# Crystals of two elements: density of states near the Fermi level and volume per atom

This table reports calculated density of states near the Fermi level and volume per atom for 13 crystals of two elements. The calculations were made with r2SCAN in VASP.

| crystal | structure | DOS within 0.2 eV of the Fermi level (states/eV per atom) | volume per atom (Å³) |
|---|---|---|---|
| ThTe | rock salt | 0.837 | 31.6 |
| LuBi | rock salt | 0.112 | 29.9 |
| NaPb | R-3m | 0.563 | 28.9 |
| ThSi | Pnma | 0.578 | 24.4 |
| ThSi | CsCl type | 1.325 | 24.1 |
| Zr3Tl | Pm-3n | 0.911 | 22.5 |
| ZrAg | P4/nmm | 0.543 | 20.0 |
| CdPd | WC type | 0.372 | 17.4 |
| TiSi | rock salt | 0.241 | 16.5 |
| Ti4W5 | P-3m1 | 1.187 | 16.1 |
| TiSi | P4/nmm | 0.938 | 15.0 |
| Ti3Co4 | I4/mmm | 0.566 | 13.2 |
| CrB3 | R-3m | 0.166 | 7.9 |

In this table, the volume per atom and the density of states near the Fermi level show no clear relation to each other. At 1.325 states/eV per atom, the density of states near the Fermi level of ThSi (CsCl type) is the highest in the set. The lowest density of states near the Fermi level belongs to LuBi, with 0.112 states/eV per atom. Crystals that contain thorium, of which there are 3, average 0.913 states/eV per atom in density of states near the Fermi level, while the others average 0.560 states/eV per atom. With a volume per atom of 24.4 Å³, ThSi (Pnma) is close to ThSi (CsCl type) at 24.1 Å³. Their densities of states near the Fermi level, 0.578 states/eV per atom and 1.325 states/eV per atom, are clearly different.